# Crystals of four elements and their calculated density, elastic constant C12 and elastic constant C13

Collected here are the density, elastic constant C12 and elastic constant C13 of 9 crystals of four elements. None of the values is taken from experiment, since each was obtained in a PBEsol calculation with the unnamed code.

| crystal | structure | density (g/cm³) | C12 (GPa) | C13 (GPa) |
|---|---|---|---|---|
| TiGaAgRu | I-4m2 | 9.190 | 197.01 | 137.6 |
| HfPtRuSi2 | I-4m2 | 11.582 | 164.30 | 140.9 |
| Sc2GaInO6 | R3 | 5.441 | 162.20 | 123.1 |
| ScAl2InN4 | P-42m | 4.486 | 140.23 | 140.6 |
| Lu2GaInO6 | P-6m2 | 8.185 | 135.49 | 130.3 |
| Sc3GaIn2N6 | P3m1 | 5.124 | 127.05 | 122.2 |
| Hf2TiNbN4 | I-4m2 | 10.726 | 118.05 | 116.3 |
| In2AgBiSe2 | I-4m2 | 6.363 | 30.69 | 39.9 |
| Sn8Te4SeS3 | R-3m | 6.184 | 28.25 | 41.1 |

The calculated density reaches its largest value for HfPtRuSi2, namely 11.582 g/cm³, and its smallest for ScAl2InN4, namely 4.486 g/cm³. Sorting the crystals by density does not bring their elastic constant C12 into any recognizable order. The mean density amounts to 5.017 g/cm³ among the 3 crystals that contain scandium and to 8.705 g/cm³ among the remaining ones.